The table lists the density of states near the Fermi level, work function, mean nearest-neighbour distance and surface energy of 12 films with (0001) faces, calculated with PBEsol in Quantum ESPRESSO.

| crystal | crystal structure | film | DOS within 0.2 eV of the Fermi level (states/eV per atom) | work function (eV) | mean nearest-neighbour distance (Å) | surface energy (J/m²) |
|---|---|---|---|---|---|---|
| PtIr3(0001) | P6_3/mmc | 6.7 Å | 1.59 | 5.70 | 2.6916 | 2.22 |
| IrRu2(0001) | CdI2 type | 13.2 Å | 1.17 | 5.31 | 2.6354 | 3.22 |
| TiNi3(0001) | P6_3/mmc | 10.3 Å | 0.93 | 5.16 | 2.4502 | 2.46 |
| LiFe6Ge4(0001) | R-3m | 6.4 Å | 0.74 | 4.89 | 2.4642 | 1.76 |
| TaNb2Ru9(0001) | P-3m1 | 13.3 Å | 1.03 | 4.77 | 2.6414 | 2.57 |
| V3S4(0001) | P6_3/m | 8.0 Å | 0.88 | 4.71 | 2.2560 | 1.13 |
| Ge(0001) | hcp | 10.0 Å | 0.48 | 4.39 | 2.8428 | 0.49 |
| WPb2(0001) | P6_222 | 12.6 Å | 0.77 | 4.20 | 2.8553 | 0.57 |
| MgAl2(0001) | CdI2 type | 21.5 Å | 0.43 | 4.08 | 2.9006 | 1.06 |
| ScZn3(0001) | P6_3/mmc | 8.6 Å | 0.41 | 3.99 | 2.6816 | 1.25 |
| Sc(0001) | hcp | 20.3 Å | 2.27 | 3.55 | 3.1372 | 1.40 |
| La(0001) | P6_3/mmc | 14.7 Å | 1.51 | 3.27 | 3.5460 | 0.78 |

A larger work function tends to go with a smaller mean nearest-neighbour distance. Not all crystals follow this. PtIr3(0001) has a larger work function than V3S4(0001) (5.70 eV against 4.71 eV) but a larger mean nearest-neighbour distance (2.6916 Å against 2.2560 Å).